### Point defects in crystals that contain nitrogen: distance to the site's neighbours and change in volume per atom

We report the distance to the site's neighbours and change in volume per atom of 11 point defects in crystals that contain nitrogen. The values were obtained from PET-MAD-S 1.6+D3(BJ) calculations in UPET.

| crystal | crystal structure | defect | mean distance to neighbours (Å) | change in volume (%) |
|---|---|---|---|---|
| Ta3NbN4 | Cmm2 | 6.25% S | 2.34 | 2.90 |
| Sc3AlN4 | R-3m | Pb-doped, cell of 32 atoms | 2.29 | 2.13 |
| Si5GeN8 | I-4 | Ga-doped, cell of 28 atoms | 1.89 | 1.95 |
| Ga2In2AsPN2 | Pm | O-doped, cell of 24 atoms | 1.96 | 0.93 |
| Ga3AlN4 | Cm | 16.7% Zn | 1.98 | 0.63 |
| Al2In2AsN3 | Pm | 8.33% O | 1.82 | 0.59 |
| In6As5N | P31m | Sn-doped, cell of 36 atoms | 2.14 | 0.31 |
| Y2ScInN4 | R3m | 25% O | 2.39 | -0.23 |
| Sc2Ga3InN6 | Pm | Al-doped, cell of 24 atoms | 2.10 | -0.92 |
| Y2ScGaN4 | R-3m | Al-doped, cell of 32 atoms | 2.19 | -0.94 |
| Ga2In5N7 | R3m | 20% Ge | 1.99 | -3.13 |

Of all crystals listed, Y2ScInN4 with 25% O has the largest distance to the site's neighbours (2.39 Å), while Al2In2AsN3 with 8.33% O has the smallest distance to the site's neighbours (1.82 Å). No consistent trend connects the change in volume per atom with the distance to the site's neighbours in this table. The 4 crystals that contain scandium have a mean distance to the site's neighbours of 2.24 Å, compared with 2.02 Å for the others.